For 14 crystals that contain indium, the table gives the mean nearest-neighbour distances as MACE-MPA-0+D3(BJ) calculations in MACE 0.3.16 yield them. Unlike the other columns, the mean atomic mass needs no calculation, since the formula fixes it.

```
crystal       structure  mean atomic mass (u)  mean nearest-neighbour distance (Å)
Al3GaIn2N6           Cm                  38.7                                 1.94
Sc3Ga2InN6         C2/m                  39.4                                 2.16
Rb2InAgF6         Fm-3m                  50.8                                 2.36
Al2GaIn2P5           Cm                  50.8                                 2.40
CuInS2            I-42d                  60.6                                 2.35
Cs2InAgCl6        Fm-3m                  70.1                                 2.80
GaIn2AsP2          Imm2                  72.7                                 2.45
InP         zinc blende                  72.9                                 2.56
AlInAs2           P-4m2                  72.9                                 2.51
Ga2In2SbP3         Cmm2                  73.0                                 2.47
AlIn3SbP3            Cm                  73.3                                 2.51
InS            P6_3/mmc                  73.4                                 2.53
AlIn3Se4           P3m1                  85.9                                 2.61
Ga2In2Te3S          R3m                  98.0                                 2.63
```

Crystals with a higher mean atomic mass tend to have a larger mean nearest-neighbour distance as well. AlIn3SbP3 and Cs2InAgCl6 run against this trend: AlIn3SbP3 has the higher mean atomic mass (73.3 u against 70.1 u), yet its mean nearest-neighbour distance is smaller, 2.51 Å against 2.80 Å.